Gallium-doped crystals that contain sulfur: maximum gap near the Fermi level, substitution energy and distance to the site's neighbours

The table lists 11 gallium-doped crystals that contain sulfur with their maximum gap near the Fermi level, substitution energy and distance to the site's neighbours. We calculate all values with PBE in VASP.

| crystal | crystal structure | defect | max. gap near the Fermi level (eV) | substitution energy (eV) | mean distance to neighbours (Å) |
|---|---|---|---|---|---|
| Zn6SeS5 | P3m1 | Ga-doped, cell of 36 atoms | 1.1 | 1.532 | 2.501 |
| Zn5SeS4 | I-4 | Ga-doped, cell of 30 atoms | 1.4 | 1.502 | 2.502 |
| Mg2Zn2TeS3 | Amm2 | Ga-doped, cell of 32 atoms | 0.5 | 1.164 | 2.587 |
| ZnCd2S3 | P3m1 | Ga-doped, cell of 24 atoms | 0.8 | 0.992 | 2.484 |
| AlCuS2 | I-42d | Ga-doped, cell of 32 atoms | 1.5 | 0.964 | 2.315 |
| ZnCdSeS | R3m | Ga-doped, cell of 28 atoms | 0.6 | 0.947 | 2.548 |
| Sn2SeS3 | Ima2 | Ga-doped, cell of 24 atoms | 0.4 | 0.657 | 2.567 |
| Sn3Se4S2 | – | Ga-doped, sheet, cell of 27 atoms | 0.7 | 0.652 | 2.599 |
| MnS | R-3m | Ga-doped, cell of 28 atoms | 0.4 | 0.513 | 2.600 |
| Li2AlInS4 | I-4 | Ga-doped, cell of 32 atoms | 2.9 | -0.292 | 2.318 |
| HgSO4 | – | Ga-doped, sheet, cell of 24 atoms | 1.4 | -2.493 | 1.869 |

Crystals with a larger distance to the site's neighbours mostly have a smaller maximum gap near the Fermi level. An exception is Ga-doped Zn5SeS4 against Ga-doped ZnCd2S3: Ga-doped Zn5SeS4 has the larger distance to the site's neighbours of the two (2.502 Å against 2.484 Å), yet its maximum gap near the Fermi level of 1.4 eV is larger than that of Ga-doped ZnCd2S3 (0.8 eV). A similar distance to the site's neighbours does not mean a similar maximum gap near the Fermi level. Ga-doped AlCuS2 has 2.315 Å and Ga-doped Li2AlInS4 has 2.318 Å, but the maximum gap near the Fermi level is 1.5 eV for Ga-doped AlCuS2 and 2.9 eV for Ga-doped Li2AlInS4. We treat the defects as neutral. The energies refer to atoms exchanged with the pure elements.